Crystals of the Cu3Au type: density and entropy at 298 K

The following table gives density and entropy at 298 K for 6 crystals of the Cu3Au type, as calculated by UPET 0.3.1 at the PET-OMAD-S level.

```
crystal  density (g/cm³)  entropy at 298 K (J/(K·mol of atoms))
Pt3Pb             19.528                                  46.27
Pd3Pb             13.262                                  41.42
AgRh3             12.193                                  34.37
Ni3Pb             12.031                                  35.73
YPd3              10.160                                  38.17
Li3Ag              3.267                                  29.36
```

In most cases, the higher the density, the higher the entropy at 298 K. One exception: density is 12.193 g/cm³ for AgRh3 and 10.160 g/cm³ for YPd3, while entropy at 298 K is 34.37 J/(K·mol of atoms) for AgRh3 and 38.17 J/(K·mol of atoms) for YPd3, so the entropy at 298 K of AgRh3 is lower despite its higher density.

Entropy at 298 K increases at every step down the group in the series Ni3Pb 35.73 J/(K·mol of atoms), Pd3Pb 41.42 J/(K·mol of atoms), Pt3Pb 46.27 J/(K·mol of atoms). Entropy at 298 K: maximum 46.27 J/(K·mol of atoms) for Pt3Pb, minimum 29.36 J/(K·mol of atoms) for Li3Ag. The 3 crystals that contain lead have a mean entropy at 298 K of 41.14 J/(K·mol of atoms). For the others, the mean is 33.97 J/(K·mol of atoms).